**Crystals of space group Fm-3m that contain nitrogen: density, Debye temperature and lattice parameter a**

The density, Debye temperature and lattice parameter a given here for 6 crystals of space group Fm-3m that contain nitrogen are computed values. They come from PBEsol calculations carried out with VASP.

| crystal | density (g/cm³) | elastic Debye temperature (K) | a (Å) |
|---|---|---|---|
| Ba6AsPN2 | 5.3 | 242.6 | 10.66 |
| La6AlInN2 | 6.5 | 296.1 | 10.09 |
| Sr6BiSbN2 | 5.3 | 299.5 | 10.32 |
| Ca6Sb2AsN | 3.6 | 336.4 | 10.20 |
| Mg2Sc6N | 3.0 | 451.7 | 9.05 |
| Sc6In2CN | 4.9 | 534.3 | 8.92 |

Of all crystals listed, Sc6In2CN has the highest Debye temperature (534.3 K). Ba6AsPN2 has the lowest Debye temperature (242.6 K). Crystals with a larger lattice parameter a tend to have a lower Debye temperature. The trend is not strict. Sr6BiSbN2 and La6AlInN2 run against this trend. Sr6BiSbN2 has the larger lattice parameter a (10.32 Å against 10.09 Å). Yet its Debye temperature is higher, at 299.5 K against 296.1 K.